Crystals that contain antimony and their computed minimum optical phonon frequency and density

Here we gather the calculated minimum optical phonon frequency and density of 10 crystals that contain antimony. Every value was obtained with PBEsol using the unnamed code.

```
crystal,min. optical phonon at Γ (cm⁻¹),density (g/cm³)
In5Sb2P3 (I-4m2),33.76,5.24
GaSb (R-3m),36.71,5.53
InSbTe4 (Cmmm),-59.55,5.94
AlGaSbN (Pmm2),100.39,5.30
LaSbO4 (Pbcn),46.42,6.00
CdGeSbP (R3m),26.74,5.24
Ga2InSb2P (P3m1),32.15,5.30
In2SbAs (P3m1),31.86,5.65
AlInSbAs (P3m1),40.47,4.92
GaBSb2 (R3m),55.07,5.87
```

The two ends of the table in density are LaSbO4, with 6.00 g/cm³, and AlInSbAs, with 4.92 g/cm³, the former having the highest density and the latter the lowest density. For this set of crystals, the minimum optical phonon frequency and the density vary largely independently of one another. Among the crystals in the table, 3 contain phosphorus. Their mean density is 5.26 g/cm³, whereas the mean for the others is 5.60 g/cm³. The table lists phonon frequencies, and any negative value among them denotes an imaginary frequency. When such a value appears, the structure is not stable in the form considered.